### Computed Poisson's ratio, band gap and elastic constant C12 of crystals with the antifluorite structure

This memo reports Poisson's ratio, band gap and elastic constant C12 for 8 crystals with the antifluorite structure. All values come from PBEsol calculations in GPAW. Band gaps calculated with PBEsol usually come out smaller than measured ones.

| crystal | Poisson's ratio | band gap (eV) | C12 (GPa) |
|---|---|---|---|
| Ga2Pt | 0.42 | 0.0 | 120.77 |
| Ga2Au | 0.40 | 0.0 | 80.17 |
| Zn2Si | 0.37 | 0.0 | 73.22 |
| Rh2Sb | 0.36 | 0.0 | 136.88 |
| Rb2Se | 0.30 | 1.8 | 9.83 |
| K2Se | 0.29 | 2.1 | 11.22 |
| Na2Se | 0.25 | 2.0 | 15.20 |
| Ca2Sn | 0.23 | 0.6 | 16.22 |

Moving one element down its group, the band gap shows no steady trend: Na2Se 2.0 eV, K2Se 2.1 eV, Rb2Se 1.8 eV. In general, where the band gap is larger, the elastic constant C12 is lower. The trend fails for K2Se against Rb2Se: K2Se leads in band gap (2.1 eV against 1.8 eV), but its elastic constant C12 is higher (11.22 GPa against 9.83 GPa). For the 3 crystals that contain selenium, the band gap averages 2.0 eV. The rest average 0.1 eV.